**Crystals that contain tellurium compared by mean nearest-neighbour distance, formation energy and density**

This table gives mean nearest-neighbour distance, formation energy and density for 11 crystals that contain tellurium. None of these values are measured. They come from MACE-MPA-0 calculations carried out in MACE 0.3.16.

| crystal | structure | mean nearest-neighbour distance (Å) | formation energy (eV/atom) | density (g/cm³) |
|---|---|---|---|---|
| Sc2TeO6 | R-3 | 1.96 | −2.530 | 3.820 |
| SrGeTeO6 | P312 | 2.01 | −1.995 | 5.029 |
| Y2Te2O | P-6m2 | 2.74 | −1.900 | 5.363 |
| TiTe2O6 | P2_1/c | 1.91 | −1.860 | 4.370 |
| BaZrTe3 | P6_3/mmc | 3.11 | −1.208 | 5.911 |
| LaSbTe3 | P2_1/m | 2.94 | −0.786 | 6.325 |
| Zr6VTe2 | P-62m | 2.84 | −0.451 | 7.326 |
| SnPb4Te3S2 | R-3m | 3.13 | −0.421 | 7.362 |
| Pb2TeSe | P3m1 | 3.02 | −0.377 | 6.220 |
| GaInTe2 | R-3m | 3.04 | −0.290 | 6.429 |
| In2PTe | Imma | 2.77 | −0.076 | 5.493 |

The density and the formation energy tend to go together in this table: a higher density usually comes with a higher formation energy. Zr6VTe2 and In2PTe go against this trend. Zr6VTe2 has the higher density of the two (7.326 g/cm³ against 5.493 g/cm³), yet its formation energy (−0.451 eV/atom) is lower than that of In2PTe (−0.076 eV/atom). Averaged over the 4 crystals that contain oxygen, the formation energy is −2.071 eV/atom. For the remaining crystals the mean is −0.516 eV/atom.